## Crystals of the CsCl type and their net spin moment per atom and lattice parameter a

For 9 crystals of the CsCl type, the net spin moment per atom and lattice parameter a were calculated with WC. The program used was SIESTA. The table below shows the results. Unlike the other columns, the mean atomic mass is fixed by the formula and needs no calculation.

```
crystal  net moment per atom (μB)  a (Å)  mean atomic mass (u)
MnPd                        0.000  3.065                 80.68
NiCu                        0.077  2.793                 61.12
HfCo                        0.219  3.105                118.71
TiAu                        0.445  3.226                122.42
CoCu                        0.737  2.799                 61.24
CoW                         0.848  2.981                121.39
MnZn                        1.405  2.939                 60.16
FeRh                        2.114  2.978                 79.38
FeCo                        2.269  2.815                 57.39
```

- Among these crystals, the lattice parameter a ranges from 2.793 Å for NiCu to 3.226 Å for TiAu.
- The mean atomic mass and the lattice parameter a tend to rise together: a higher mean atomic mass usually goes with a larger lattice parameter a.
- Compare NiCu and FeCo. NiCu has the higher mean atomic mass, 61.12 u against 57.39 u. Its lattice parameter a, however, is smaller: 2.793 Å against 2.815 Å.
- Likewise, CoCu does not follow the tendency when set against MnZn. With 61.24 u, CoCu has the higher mean atomic mass, while MnZn has 60.16 u. The lattice parameter a of CoCu, however, is smaller: 2.799 Å, where MnZn has 2.939 Å.